Calculations with PBEsol in GPAW supplied the ionisation energy, surface energy and band gap of the 11 films with (110) faces that contain selenium shown in the table.

```
crystal            crystal structure    film  ionisation energy (eV)  surface energy (J/m²)  band gap (eV)
BeSe(110)                zinc blende  10.9 Å                    5.95                  0.624           2.22
MgCdSe2(110)                   I-42d   8.5 Å                    6.06                  0.415           2.03
LiInSe2(110)                   I-42d   6.3 Å                    5.75                  0.451           1.82
CdSe(110)                zinc blende   8.6 Å                    5.70                  0.337           1.35
ScCuSe2(110)                   I-42d   6.0 Å                    5.40                  0.383           1.16
ZnCu2GeSe2S2(110)             Pmn2_1  10.0 Å                    4.98                  0.304           1.00
Na2Se3(110)                   Cmc2_1  11.6 Å                    4.75                  0.225           0.88
ZnSe2(110)                      Pa-3   8.8 Å                    5.19                  0.426           0.88
Pb3Te2Se(110)                 I4/mmm   9.5 Å                    4.46                  0.262           0.61
GeSnTeSe(110)                   P4mm  11.8 Å                    4.37                  0.216           0.56
LiAsSe2(110)                    C2/m  16.3 Å                    5.03                  0.173           0.25
```

Crystals with a larger band gap generally have a higher ionisation energy as well. Na2Se3(110) has a larger band gap than LiAsSe2(110) (0.88 eV against 0.25 eV), yet its ionisation energy is lower, at 4.75 eV against 5.03 eV. Of all entries, the largest band gap belongs to BeSe(110) (2.22 eV) and the smallest band gap to LiAsSe2(110) (0.25 eV).